Computed minimum direct gap, formation energy and effective electron mass of crystals of space group R-3m that contain fluorine

The values of minimum direct gap, formation energy and effective electron mass below were calculated, not measured. They cover 8 crystals of space group R-3m that contain fluorine and were obtained with PBE in Quantum ESPRESSO. No calculation was needed for the mean atomic mass. The formula gives it.

```
crystal  minimum direct gap (eV)  formation energy (eV/atom)  electron mass (mₑ)  mean atomic mass (u)
NaYF4                       6.75                     −3.6565                 0.6                    31
BaCaF4                      6.56                     −3.8561                 0.5                    42
LiTlF4                      2.86                     −2.1133                 0.6                    48
CsNaF2                      5.49                     −2.5670                 0.4                    48
Sr2NF                       1.60                     −1.8629                 0.3                    52
CsKF2                       5.67                     −2.6608                 0.5                    53
CsAgF2                      2.04                     −1.7394                 0.5                    70
CsAuF2                      0.44                     −1.3467                 0.5                    92
```

The highest formation energy belongs to CsAuF2. The lowest belongs to BaCaF4. On the whole, the minimum direct gap drops as the formation energy rises. The tendency does not hold for NaYF4 and BaCaF4. NaYF4 has a higher formation energy (−3.6565 eV/atom vs. −3.8561 eV/atom). Its minimum direct gap is nonetheless larger (6.75 eV vs. 6.56 eV). The 4 crystals that contain caesium have a mean formation energy of −2.0785 eV/atom. The others average −2.8722 eV/atom.